Calculated lattice parameter a, elastic constant C12 and elastic constant C11 of crystals of the Cu3Au type

This table holds calculated values of the lattice parameter a, elastic constant C12 and elastic constant C11 for 18 crystals of the Cu3Au type, obtained with SevenNet-l3i5 in SevenNet.

```
crystal  a (Å)  C12 (GPa)  C11 (GPa)
CoNi3     3.51        199      321.6
FeNi3     3.54        162      266.0
MnNi3     3.56        154      235.3
TiNi3     3.61        188      294.6
Cu3Pd     3.72        134      186.8
Ni3Sb     3.72        133      231.7
Fe3Pt     3.74        153      175.3
ZrCo3     3.75        162      215.6
Ir3Si     3.83        300      437.6
VZn3      3.83        117      158.8
VIr3      3.84        253      451.8
Zn3Mo     3.89        127      148.0
FePd3     3.90        152      255.3
TiZn3     3.93         85      132.3
TiPd3     3.93        140      231.7
NbIr3     3.93        254      424.1
GaPt3     3.95        182      285.4
Pt3Pb     4.13        148      214.8
```

- The elastic constant C12 ranges from 85 GPa for TiZn3 to 300 GPa for Ir3Si.
- Crystals with a higher elastic constant C11 tend to have a higher elastic constant C12 as well, though the relation is not strict.
- The tendency does not hold for Ni3Sb and Fe3Pt. With 231.7 GPa against 175.3 GPa, Ni3Sb has the higher elastic constant C11, yet its elastic constant C12 is lower: 133 GPa against 153 GPa.